Each row of the table is one of 7 films with (001) faces, and the columns give the net spin moment per atom, work function and mean nearest-neighbour distance. These values were obtained by calculation with PBEsol in Quantum ESPRESSO.

| crystal | crystal structure | film | net moment per atom (μB) | work function (eV) | mean nearest-neighbour distance (Å) |
|---|---|---|---|---|---|
| Nb2CrCN2(001) | Immm | 4.6 Å | 0.430 | 3.8 | 2.0977 |
| Fe(001) | bcc | 7.2 Å | 2.631 | 4.0 | 2.4109 |
| MgMnS2(001) | – | 10 Å, Mn at the surface | 1.219 | 4.2 | 2.5002 |
| CrF2(001) | P2_1/c | 9.4 Å | 1.333 | 4.4 | 1.9619 |
| MnAl2ReSn2(001) | P-4m2 | 18.3 Å | 0.471 | 4.6 | 2.6423 |
| Ni(001) | fcc | 15.6 Å | 0.670 | 5.0 | 2.4296 |
| MnS2(001) | Fd-3m | 9.3 Å | 0.889 | 5.6 | 2.2433 |

Of all the crystals listed, MnAl2ReSn2(001) has the largest mean nearest-neighbour distance and CrF2(001) the smallest mean nearest-neighbour distance, with 2.6423 Å and 1.9619 Å. For mean nearest-neighbour distance and work function, this table shows no clear relation.